Listed below are 8 crystals that contain sulfur, each with its formation energy, density and elastic constant C33, all calculated with SevenNet-0 as implemented in SevenNet.

```
crystal,formation energy (eV/atom),density (g/cm³),C33 (GPa)
AuBS2 (P3m1),0.083,7.073,233
LuTaS4 (P-4m2),-1.186,6.702,176
Zr2SN (R-3m),-1.576,6.181,244
Mg2HgSn2S5 (I4/mmm),-0.688,4.932,90
Zn4HgS5 (R3m),-0.651,4.812,116
MgCd5Se3S3 (P3m1),-0.751,4.618,77
Sr2ZrVS6 (P-3m1),-1.459,3.583,84
MgZn4S5 (R3m),-0.925,3.565,116
```

As a rule, though with some exceptions, the crystals with a higher elastic constant C33 are also those with a higher density. MgZn4S5 departs from this tendency. Its elastic constant C33 is higher than that of MgCd5Se3S3 (116 GPa against 77 GPa), yet its density is lower (3.565 g/cm³ against 4.618 g/cm³). The 3 crystals that contain magnesium have a mean elastic constant C33 of 94 GPa, compared with 171 GPa for the remainder.